### Comparing crystals that contain oxygen by volume per atom, band gap and density

The table below lists the volume per atom, band gap and density of 10 crystals that contain oxygen, all calculated with BLYP in VASP. With BLYP, calculated band gaps tend to come out smaller than those found by measurement. Volumes calculated with BLYP tend to be a little larger than measured values, which makes the densities a little too low.

| crystal | structure | volume per atom (Å³) | band gap (eV) | density (g/cm³) |
|---|---|---|---|---|
| TaHO3 | R-3c | 9.42 | 2.392 | 8.109 |
| GeO2 | rutile | 10.10 | 0.799 | 5.732 |
| Ti2O3 | R-3c | 10.86 | 0.000 | 4.394 |
| Al4CN2O | I-42m | 11.27 | 2.275 | 3.021 |
| Ti3SnO8 | Immm | 11.48 | 1.606 | 4.704 |
| ZrHfO4 | Pmmn | 11.82 | 4.169 | 7.814 |
| NaTaO3 | R3c | 12.53 | 2.833 | 6.679 |
| ThO2 | Pnma | 14.55 | 3.807 | 10.047 |
| LaLuO3 | Pnma | 15.43 | 4.056 | 7.789 |
| Sr2Ti2Sb2OF2 | I4/mmm | 20.98 | 0.000 | 5.000 |

- A larger band gap tends to go with a higher density in this table.
- The comparison of Al4CN2O with Sr2Ti2Sb2OF2 goes against the trend. With 2.275 eV to 0.000 eV, Al4CN2O has the larger band gap, but with 3.021 g/cm³ to 5.000 g/cm³, its density is the lower of the two.
- The 3 crystals that contain titanium have a mean band gap of 0.535 eV, against 2.904 eV for the rest.